Calculated elastic constant C11, band gap, elastic constant C33 and longitudinal speed of sound for crystals that contain cadmium

Here we give calculated elastic constant C11, band gap, elastic constant C33 and longitudinal speed of sound for 11 crystals that contain cadmium. All values come from PBE+D3(BJ) runs in SIESTA.

```
crystal,structure,C11 (GPa),band gap (eV),C33 (GPa),longitudinal speed of sound (km/s)
CdSnO3,R32,229.34,0.230,185.81,5.42
CdZnS2,P3m1,96.97,1.570,125.32,4.74
ZnCdHgS3,P3m1,87.70,0.698,108.33,3.96
ZnCdSe2,P3m1,77.89,0.857,102.66,3.88
Cs2CdF4,I4/mmm,74.16,4.167,66.84,3.39
CdSe,wurtzite,67.93,0.741,79.20,3.49
ZnCdTe2,P3m1,66.40,0.853,85.04,3.47
Cd2TeSe,P3m1,59.97,0.345,74.11,3.25
CdSe,P3_221,48.00,0.570,77.96,2.82
Cs2CdCl2F2,I4/mmm,46.45,3.610,69.73,3.15
Cs2CdCl4,I4/mmm,43.82,3.272,42.37,3.02
```

On the whole, entries whose elastic constant C11 is higher also show a higher longitudinal speed of sound. Despite an elastic constant C11 of 74.16 GPa, higher than the 67.93 GPa of CdSe (wurtzite), Cs2CdF4 has a longitudinal speed of sound of 3.39 km/s, which is lower than the 3.49 km/s of CdSe (wurtzite).

Band gaps calculated with PBE+D3(BJ) are usually smaller than measured ones.